Computed minimum direct gap and surface energy of films that contain oxygen

The table below lists the minimum direct gap and surface energy of 9 films that contain oxygen, all calculated with PBEsol in VASP.

```
crystal,crystal structure,film,minimum direct gap (eV),surface energy (J/m²)
GaCuO2(100),Pna2_1,5.3 Å,0.46,0.6
ZnCdO2(010),Cm,5.1 Å,1.10,0.9
LaCuTeO(100),P4/nmm,10.3 Å,1.12,0.7
BaSrO2(11-20),P-6m2,7.3 Å,1.13,0.7
TiO2(001),I4_1/amd,19.1 Å,1.74,1.2
Mg2ZnCdO4(11-20),P3m1,5.0 Å,1.83,1.1
MgGaInO4(11-20),R3m,6.7 Å,1.85,1.2
LaScO3(100),Pnma,8.7 Å,3.64,1.2
SiO2(001),P4_32_12,8.8 Å,3.65,2.1
```

On the whole, the surface energy was higher where the minimum direct gap was larger, although the tendency was not strict. Against this tendency, BaSrO2(11-20) had a larger minimum direct gap than ZnCdO2(010) (1.13 eV against 1.10 eV) but a surface energy that was lower (0.7 J/m² against 0.9 J/m²). A nearly equal minimum direct gap did not mean a similar surface energy: LaScO3(100) (3.64 eV) and SiO2(001) (3.65 eV) gave a surface energy of 1.2 J/m² and 2.1 J/m², respectively.